## Calculated maximum gap near the Fermi level and distance to the site's neighbours for point defects in crystals that contain selenium

Here you will find 11 point defects in crystals that contain selenium, each with its maximum gap near the Fermi level and distance to the site's neighbours as calculated in CP2K at the LDA level.

<table>
<tr><th>crystal</th><th>crystal structure</th><th>defect</th><th>max. gap near the Fermi level (eV)</th><th>mean distance to neighbours (Å)</th></tr>
<tr><td>Cd4SeS3</td><td>P3m1</td><td>6.25% Al</td><td>0.82</td><td>2.38</td></tr>
<tr><td>GaSe</td><td>R3m</td><td>Hg-doped, cell of 28 atoms</td><td>0.38</td><td>2.61</td></tr>
<tr><td>AlSe</td><td>P-6m2</td><td>S-doped, cell of 32 atoms</td><td>1.08</td><td>2.32</td></tr>
<tr><td>Sn3TeSe8</td><td>–</td><td>I-doped, sheet, cell of 36 atoms</td><td>0.32</td><td>3.11</td></tr>
<tr><td>MoSe2</td><td>P6_3/mmc</td><td>Mg-doped, cell of 24 atoms</td><td>0.34</td><td>2.59</td></tr>
<tr><td>Pb2SeS</td><td>R-3m</td><td>In-doped, cell of 28 atoms</td><td>0.45</td><td>2.84</td></tr>
<tr><td>GeSnSe2</td><td>Pmc2_1</td><td>12.5% Sb, −0.5% biaxial strain in the (001) plane</td><td>0.50</td><td>2.71</td></tr>
<tr><td>BiSbTeSe2</td><td>Cm</td><td>Cl-doped, cell of 30 atoms</td><td>0.23</td><td>2.94</td></tr>
<tr><td>ZnSe</td><td>wurtzite</td><td>8.33% Al, +2% biaxial strain in the (0001) plane</td><td>0.88</td><td>2.45</td></tr>
<tr><td>Mo3SeS5</td><td>Cm</td><td>6.67% Cl</td><td>0.62</td><td>2.47</td></tr>
<tr><td>MoSeS</td><td>Pm</td><td>Sb-doped, cell of 24 atoms</td><td>0.36</td><td>2.70</td></tr>
</table>

As a rule, the distance to the site's neighbours goes down as the maximum gap near the Fermi level goes up, though not in every case. In-doped Pb2SeS does not fit this tendency. Its maximum gap near the Fermi level is larger than that of Mg-doped MoSe2 (0.45 eV against 0.34 eV), yet its distance to the site's neighbours is larger (2.84 Å against 2.59 Å). Of all the crystals listed, I-doped Sn3TeSe8 comes out with the largest distance to the site's neighbours (3.11 Å), while S-doped AlSe has the smallest (2.32 Å).